Defect formation energy, outward shift of the neighbours and maximum shift of a host atom for a set of point defects in crystals that contain selenium

Calculations with PET-OMAD-S+D3(BJ) in UPET were carried out for 8 point defects in crystals that contain selenium, and the resulting defect formation energy, outward shift of the neighbours and maximum shift of a host atom are tabulated below.

| crystal | crystal structure | defect | defect formation energy (eV) | mean outward shift of neighbours (Å) | max. shift of a host atom (Å) |
|---|---|---|---|---|---|
| Al2TeSe | R3m | Te vacancy, cell of 27 atoms | 1.8 | -0.452 | 0.53 |
| ZnCd3HgSe5 | Cm | Cd vacancy (site 2 of 4), cell of 39 atoms | 2.6 | -0.402 | 0.50 |
| BiSb3Te5Se | – | Te vacancy (site 2 of 5), sheet, cell of 19 atoms | 1.7 | -0.263 | 0.47 |
| Bi6TeSe5 | P3m1 | Se vacancy (site 2 of 5), cell of 35 atoms | 1.6 | -0.323 | 0.32 |
| W4Te3Se5 | P3m1 | Se-on-W antisite (site 2 of 4), cell of 36 atoms | 3.2 | 0.118 | 0.24 |
| Zn2CdSe3 | P6_3mc | Zn vacancy (site 2 of 2), cell of 47 atoms | 2.9 | -0.160 | 0.23 |
| WMo3Se4S4 | P3m1 | Se-on-S antisite (site 2 of 4), cell of 36 atoms | 0.7 | 0.042 | 0.05 |
| WMoSe2S2 | P3m1 | W-on-Mo antisite, cell of 24 atoms | 0.3 | 0.002 | 0.01 |

If the crystals are compared pairwise, the one with the larger maximum shift of a host atom mostly has the smaller outward shift of the neighbours. An exception to this is found in the Se-on-W antisite in W4Te3Se5 and the W-on-Mo antisite in WMoSe2S2. The maximum shift of a host atom of the Se-on-W antisite in W4Te3Se5 is larger (0.24 Å against 0.01 Å), yet its outward shift of the neighbours is larger, at 0.118 Å compared with 0.002 Å. A mean outward shift of the neighbours of 0.054 Å is obtained for the 3 crystals that contain tungsten, and one of -0.320 Å for the rest.